## Calculated mean nearest-neighbour distance, shear modulus and bulk modulus for crystals of space group P-6 that contain nitrogen

What you see in the table are the mean nearest-neighbour distance, shear modulus and bulk modulus of 10 crystals of space group P-6 that contain nitrogen, calculated with PET-OMAD-S using UPET 0.3.1.

\begin{tabular}{lrrr}
\hline
crystal & mean nearest-neighbour distance (Å) & shear modulus (GPa) & bulk modulus (GPa) \\
\hline
V3B3N8 & 1.630 & 66.3 & 211.5 \\
Hf3Si3N8 & 1.827 & 50.6 & 150.6 \\
Si3Pb3N8 & 1.855 & 62.4 & 113.2 \\
Ge3Sn3N8 & 1.900 & 50.8 & 81.0 \\
Hf3Ge3N8 & 1.902 & 37.3 & 140.5 \\
Hf3Sn3N8 & 2.028 & 14.2 & 117.1 \\
TiTaN2 & 2.030 & 151.5 & 270.4 \\
Ta2VN3 & 2.048 & 170.0 & 292.0 \\
Ta2WN3 & 2.068 & 164.2 & 319.7 \\
ZrTaN2 & 2.150 & 151.9 & 256.7 \\
\hline
\end{tabular}

As a rough pattern, crystals with a higher shear modulus also tend to have a higher bulk modulus, though not every pair follows it. One pair that breaks the pattern is Si3Pb3N8 and Hf3Si3N8. The shear modulus of Si3Pb3N8 is 62.4 GPa and that of Hf3Si3N8 is 50.6 GPa, yet the bulk modulus of Si3Pb3N8, 113.2 GPa, is lower than the 150.6 GPa of Hf3Si3N8. Of all the crystals here, Ta2VN3 has the highest shear modulus, at 170.0 GPa, and Hf3Sn3N8 has the lowest, at 14.2 GPa.